For 9 crystals that contain tungsten, the minimum optical phonon frequency, shear modulus and density were obtained from PET-OMAD-S calculations carried out in UPET, and the results are compiled below.

| crystal | min. optical phonon at Γ (cm⁻¹) | shear modulus (GPa) | density (g/cm³) |
|---|---|---|---|
| W2SeO9 (Cmmm) | -290 | 113.6 | 5.8 |
| WMo3N4 (P2/m) | -159 | 202.9 | 11.1 |
| WS3 (P6/mmm) | -116 | 38.2 | 4.3 |
| TiWO5 (Pmn2_1) | 26 | 51.8 | 5.7 |
| VW4Si10 (I4/mmm) | 68 | 163.7 | 8.9 |
| TaAl6W (C2/m) | 99 | 73.8 | 7.2 |
| W3MoN4 (P-6m2) | 106 | 115.5 | 14.5 |
| Ti3WSi8 (Amm2) | 117 | 88.5 | 5.5 |
| WMoAs2P2 (Cm) | 148 | 101.5 | 8.7 |

The highest density is found for W3MoN4 (14.5 g/cm³), the lowest for WS3 (4.3 g/cm³). As a general tendency, crystals whose shear modulus is higher also have a higher density.

This tendency is not followed by W2SeO9 and TaAl6W. Although the shear modulus of W2SeO9 is higher (113.6 GPa against 73.8 GPa), its density of 5.8 g/cm³ is lower than the 7.2 g/cm³ of TaAl6W. The 3 crystals that contain molybdenum show a mean density of 11.4 g/cm³, compared with 6.2 g/cm³ for the remaining ones. Phonon frequencies are listed in the table, with imaginary frequencies given as negative numbers. Where such values occur, the structure is not stable in this form.